We report here the density of states near the Fermi level and Fermi velocity of 9 crystals of space group P2/m that contain molybdenum, as calculated at the PBE level in GPAW. The column for mean atomic mass requires no calculation, since it is fixed by the formula of each crystal.

```
crystal	mean atomic mass (u)	DOS within 0.2 eV of the Fermi level (states/eV per atom)	mean Fermi velocity (×10⁵ m/s)
Ti2CoMo	63	1.013	2.90
Ti2FeMo	62	1.133	3.09
Ti2MnMo	62	1.218	3.29
Ti2RuMo	73	1.097	3.55
TiTaMo2	105	1.176	3.85
ScTaMo2	104	0.973	4.10
ZrW2Mo	139	0.789	4.91
TaNbMo2	116	0.691	5.83
TaWMo2	139	0.423	7.31
```

Values of the Fermi velocity range from 2.90 ×10⁵ m/s for Ti2CoMo to 7.31 ×10⁵ m/s for TaWMo2. Crystals with a higher mean atomic mass generally have a higher Fermi velocity as well. This tendency is not without exceptions. Ti2CoMo has a higher mean atomic mass than Ti2MnMo (63 u against 62 u), yet its Fermi velocity is lower (2.90 ×10⁵ m/s against 3.29 ×10⁵ m/s). Separating the table into the 5 crystals that contain titanium and the others gives mean Fermi velocities of 3.34 ×10⁵ m/s and 5.54 ×10⁵ m/s respectively.